The data cover 11 crystals of space group Pm-3m that contain carbon. Their lattice parameter a, shear modulus and elastic constant C12 were computed in MACE 0.3.16 at the MACE-MPA-0 level.

```json
[
  {"crystal": "Zr3TaC4", "a (Å)": 4.65, "shear modulus (GPa)": 207, "C12 (GPa)": 160.87},
  {"crystal": "Ni3HgC", "a (Å)": 3.86, "shear modulus (GPa)": 63, "C12 (GPa)": 131.14},
  {"crystal": "Mn3AlC", "a (Å)": 3.84, "shear modulus (GPa)": 98, "C12 (GPa)": 97.35},
  {"crystal": "Zr4CN3", "a (Å)": 4.63, "shear modulus (GPa)": 157, "C12 (GPa)": 119.82},
  {"crystal": "Hf3MoC4", "a (Å)": 4.57, "shear modulus (GPa)": 208, "C12 (GPa)": 148.43},
  {"crystal": "Mn3InC", "a (Å)": 3.99, "shear modulus (GPa)": 81, "C12 (GPa)": 88.51},
  {"crystal": "Mn3GaC", "a (Å)": 3.87, "shear modulus (GPa)": 91, "C12 (GPa)": 97.30},
  {"crystal": "MgCo3C", "a (Å)": 3.77, "shear modulus (GPa)": 79, "C12 (GPa)": 99.39},
  {"crystal": "Ta3NbC4", "a (Å)": 4.48, "shear modulus (GPa)": 208, "C12 (GPa)": 195.27},
  {"crystal": "AlCo3C", "a (Å)": 3.72, "shear modulus (GPa)": 100, "C12 (GPa)": 116.02},
  {"crystal": "La3InC", "a (Å)": 5.17, "shear modulus (GPa)": 29, "C12 (GPa)": 31.71}
]
```

In the series Mn3AlC 98 GPa, Mn3GaC 91 GPa, Mn3InC 81 GPa, only one element changes, moving down its group. The shear modulus decreases every time. The elastic constant C12 and the shear modulus tend to rise together. Where the elastic constant C12 is higher, the shear modulus is mostly higher too.

Ni3HgC and Mn3AlC go against this tendency. Ni3HgC has the higher elastic constant C12 of the two (131.14 GPa against 97.35 GPa). Yet its shear modulus is lower (63 GPa against 98 GPa). MgCo3C and Mn3GaC form one more exception. With 99.39 GPa, MgCo3C has a higher elastic constant C12 than Mn3GaC with 97.30 GPa. Even so, MgCo3C has a lower shear modulus, at 79 GPa against 91 GPa.